**Elastic constant C44 and Debye temperature of crystals that contain vanadium: calculated values**

We calculated the elastic constant C44 and Debye temperature of 10 crystals that contain vanadium with PET-OMat-S, using UPET 0.3.1, and collected the results in the table below.

| crystal | structure | C44 (GPa) | elastic Debye temperature (K) |
|---|---|---|---|
| BiVO4 | P-4m2 | 39 | 476.12 |
| V3CdN | Pm-3m | 43 | 381.15 |
| V6PtSi | Pm-3 | 70 | 466.08 |
| Ta4V6SiPb | P-3m1 | 71 | 329.78 |
| Hf2VN3 | I4/mmm | 86 | 504.74 |
| Ti3V3Si2Ge | P-62m | 91 | 492.59 |
| VRu | CsCl type | 93 | 381.71 |
| V4MoAs4C | P3m1 | 142 | 509.71 |
| Ti2Ta2VN5 | P-6m2 | 160 | 697.03 |
| NbVWSi6 | I4mm | 167 | 601.55 |

Crystals with a higher elastic constant C44 mostly showed a higher Debye temperature as well. One deviation concerned Ta4V6SiPb and BiVO4. Although Ta4V6SiPb had the higher elastic constant C44, with 71 GPa against 39 GPa, its Debye temperature (329.78 K) was lower than that of BiVO4 (476.12 K). The trend was likewise not followed by VRu relative to Hf2VN3. The elastic constant C44 was 93 GPa for VRu and 86 GPa for Hf2VN3, while the Debye temperature was 381.71 K for VRu and 504.74 K for Hf2VN3, so a higher elastic constant C44 was paired with a Debye temperature that was lower.